### Calculated minimum optical phonon frequency, maximum zone-centre phonon frequency without LO shift, mean nearest-neighbour distance and Debye temperature of crystals of four elements

Calculations with N12 in VASP 6.6.1 gave minimum optical phonon frequency, maximum zone-centre phonon frequency without LO shift, mean nearest-neighbour distance and Debye temperature for 9 crystals of four elements. The results are listed below.

```
crystal     structure  min. optical phonon at Γ (cm⁻¹)  max. phonon at Γ, no LO shift (cm⁻¹)  mean nearest-neighbour distance (Å)  elastic Debye temperature (K)
Mg2ZnCdO4        R-3m                             97.1                                609.74                                2.132                            560
In3AuP2Te2      P-4m2                             19.9                                303.39                                2.617                            208
AlCd2AuSe4      I-42m                             14.8                                338.87                                2.482                            188
LiIn3P2Te2      P-4m2                             35.8                                355.34                                2.611                            207
LiAlCd2Se4      I-42m                             55.0                                353.61                                2.469                            220
In3AgP2Te2      P-4m2                             26.0                                306.92                                2.630                            214
AlCd2AgSe4      I-42m                             36.6                                343.44                                2.484                            206
AlAgSiS4          I-4                             66.1                                531.87                                2.186                            302
Sr2ZnBiP       P2_1/m                             34.0                                368.06                                2.624                            199
```

Mg2ZnCdO4 has the highest Debye temperature in the table, 560 K. The lowest Debye temperature belongs to AlCd2AuSe4, with 188 K. A higher Debye temperature mostly goes with a higher minimum optical phonon frequency. Compare In3AgP2Te2 and AlCd2AgSe4. For In3AgP2Te2, the Debye temperature is 214 K, for AlCd2AgSe4 it is 206 K. So the Debye temperature of In3AgP2Te2 is higher. But the minimum optical phonon frequency of In3AgP2Te2, 26.0 cm⁻¹, is lower than that of AlCd2AgSe4, 36.6 cm⁻¹.